### Calculated minimum direct gaps of crystals that contain nitrogen

This table holds the minimum direct gaps that I calculated for 11 crystals that contain nitrogen. The calculations were done with PBE+D3(BJ) in CP2K 2026.2. I took the crystal structures from a previous relaxation with LDA. I derived the mean atomic mass from each formula. It is not a calculated result.

\begin{tabular}{lrrr}
\hline
crystal & structure & mean atomic mass (u) & minimum direct gap (eV) \\
\hline
ZnSiN2 & R3m & 30 & 0.81 \\
LiSi2N3 & Cmc2\_1 & 18 & 5.78 \\
GaB2AsN2 & Cm & 32 & 0.97 \\
Ge2SiN4 & P2\_1/m & 33 & 3.24 \\
Al2GaN3 & P6\_3mc & 28 & 3.35 \\
Ge2SiN4 & Pm & 33 & 3.25 \\
AlN & zinc blende & 20 & 4.55 \\
SiGeN2O & Cc & 29 & 4.00 \\
Al2GaInN4 & P-42m & 37 & 2.07 \\
Al5GaN6 & P31m & 24 & 4.03 \\
Ge3N4 & Fd-3m & 39 & 2.28 \\
\hline
\end{tabular}

I find the largest minimum direct gap for LiSi2N3 (5.78 eV) and the smallest for ZnSiN2 (0.81 eV). The mean atomic mass and the minimum direct gap tend to move in opposite directions: a higher mean atomic mass usually comes with a smaller minimum direct gap. Ge3N4 and ZnSiN2 are an exception. Ge3N4 has the higher mean atomic mass (39 u against 30 u). Yet its minimum direct gap is larger, at 2.28 eV against 0.81 eV. I note that calculations like these cannot tell which of the crystals can be made. Some of them exist only on paper.